Computed effective electron mass and formation energy for a set of crystals of space group R-3m

Listed below are the effective electron mass and formation energy of 10 crystals of space group R-3m, each of them calculated at the PBEsol level with VASP 6.6.1.

```
crystal     electron mass (mₑ)  formation energy (eV/atom)
ScCuF4                     0.6                     -2.7813
SnSiO4                     0.5                     -2.0459
K5Br2Cl3                   0.4                     -1.9275
Cs2MgS2O6                  1.1                     -1.9170
Na5BrCl4                   0.4                     -1.8021
Sc2AlGa2N5                 0.4                     -1.1437
Zr3Si3N8                   0.5                     -1.1424
Y2Ga5N7                    0.3                     -0.5582
Na4HgP2                    0.2                     -0.3407
AlGa3H12                   0.3                      0.1544
```

As a rough tendency, rather than a strict rule, the formation energy is lower for those crystals whose effective electron mass is larger. Zr3Si3N8 runs against this tendency: its effective electron mass of 0.5 mₑ is larger than that of K5Br2Cl3 (0.4 mₑ), yet its formation energy, -1.1424 eV/atom, is higher than the -1.9275 eV/atom found for K5Br2Cl3. For the 3 crystals that contain gallium, the formation energy averages -0.5158 eV/atom, whereas for the remaining crystals it averages -1.7081 eV/atom.